**Poisson's ratio and volume per atom of crystals of three elements**

For 7 crystals of three elements, the Poisson's ratio and volume per atom were calculated at the EAM level in LAMMPS. The results are tabulated below.

| crystal | structure | Poisson's ratio | volume per atom (Å³) |
|---|---|---|---|
| Co3Ni3Cu2 | P4mm | 0.31 | 11.20 |
| CoNiCu | Imm2 | 0.31 | 11.26 |
| Fe5Co4Ni | R-3m | 0.34 | 11.40 |
| FeNi2Pt | Cmmm | 0.37 | 11.45 |
| Ni4PdPt2 | R3m | 0.35 | 12.81 |
| Fe2PdPt | Pmm2 | 0.39 | 12.90 |
| Ag2Au2Pt | P2/c | 0.39 | 16.31 |

Of the entries, 4 contain platinum. Their mean Poisson's ratio was 0.38, against 0.32 for the others. As a rule, where the volume per atom was larger, the Poisson's ratio was higher too. Ni4PdPt2 and FeNi2Pt went against this trend. Ni4PdPt2 had the larger volume per atom of the two (12.81 Å³ against 11.45 Å³), yet its Poisson's ratio was lower: 0.35 against 0.37.